Computed maximum atomic spin moment and maximum gap near the Fermi level of point defects in crystals that contain nitrogen

Using PBEsol in GPAW, we computed the maximum atomic spin moment and maximum gap near the Fermi level of 11 point defects in crystals that contain nitrogen. The table summarizes these results. All structures had been relaxed with PBE before these calculations.

| crystal | crystal structure | defect | max. spin moment of an atom (μB) | max. gap near the Fermi level (eV) |
|---|---|---|---|---|
| GaN | wurtzite | Ga vacancy, cell of 35 atoms | 0.24 | 1.17 |
| ScAlGaN3 | P3m1 | N interstitial, cell of 37 atoms | 0.21 | 0.59 |
| Si2GeN4 | I-42d | Al-doped, cell of 28 atoms | 0.03 | 2.97 |
| AlGa6InN8 | P-42m | Ga vacancy (site 2 of 3), cell of 31 atoms | 0.23 | 0.50 |
| Al2GaN3 | P3m1 | Al vacancy (site 2 of 4), cell of 47 atoms | 0.24 | 1.59 |
| Si2N2O | Cmc2_1 | Si vacancy, cell of 29 atoms | 0.36 | 4.21 |
| Si3N4 | I-43d | V-doped, cell of 28 atoms | 0.91 | 1.43 |
| Al2InN3 | Cmc2_1 | Hg-doped, cell of 36 atoms | 0.15 | 1.65 |
| Al3Ga2InN6 | P3m1 | Al interstitial, cell of 49 atoms | 0.06 | 0.54 |
| Al5GaN6 | R3 | Ge-doped, cell of 48 atoms | 0.16 | 3.05 |
| Ge3N4 | Fd-3m | Al-doped, cell of 28 atoms | 0.04 | 1.92 |

- V-doped Si3N4 has the largest maximum atomic spin moment in the table, at 0.91 μB. Al-doped Si2GeN4 has the smallest, at 0.03 μB.
- The table gives no clear link between the maximum atomic spin moment and the maximum gap near the Fermi level.
- The 3 crystals that contain silicon have a mean maximum atomic spin moment of 0.43 μB. The remaining crystals average 0.17 μB.